### Calculated elastic constant C11 and bulk modulus for crystals of space group P3m1

I calculated the elastic constant C11 and bulk modulus of 19 crystals of space group P3m1 with PET-OMat-S, using UPET 0.3.1, and the values are collected in the table below.

| crystal | C11 (GPa) | bulk modulus (GPa) |
|---|---|---|
| CoNiPt2 | 364.07 | 214.02 |
| B2AsN | 229.49 | 172.42 |
| MoSiN2 | 452.56 | 237.56 |
| Ga2InBiAs2 | 58.66 | 41.53 |
| Cd2Hg2Te3Se | 53.78 | 35.05 |
| Ga3CoCu | 183.16 | 110.51 |
| MgZnHgTe3 | 59.36 | 36.42 |
| FeRhBiAs | 94.16 | 70.69 |
| InB2N3 | 282.79 | 211.63 |
| Si4Ge5Pb2C | 68.66 | 52.68 |
| Hf8Al2C3N3 | 345.33 | 177.84 |
| Ge3Pb2C3 | 234.60 | 78.41 |
| Ti4MoAs4C | 177.73 | 135.25 |
| ScAgS2 | 102.47 | 68.27 |
| Zr3Al2W3C4 | 302.87 | 183.12 |
| InAuTe2 | 61.22 | 34.18 |
| NbMoSiC | 286.03 | 217.96 |
| MnPb2TeSe2 | 64.13 | 42.87 |
| Al3NiCu | 220.88 | 119.56 |

There is a loose tendency for crystals with a higher elastic constant C11 to have a higher bulk modulus too. An exception I noticed is Ge3Pb2C3: its elastic constant C11 of 234.60 GPa is above the 177.73 GPa of Ti4MoAs4C, but its bulk modulus, 78.41 GPa, is lower than the 135.25 GPa I get for Ti4MoAs4C. MoSiN2 comes out on top in elastic constant C11 at 452.56 GPa, while Cd2Hg2Te3Se sits at the bottom with 53.78 GPa. If I take only the 4 crystals that contain nitrogen, the elastic constant C11 averages 327.54 GPa. The others average 155.45 GPa.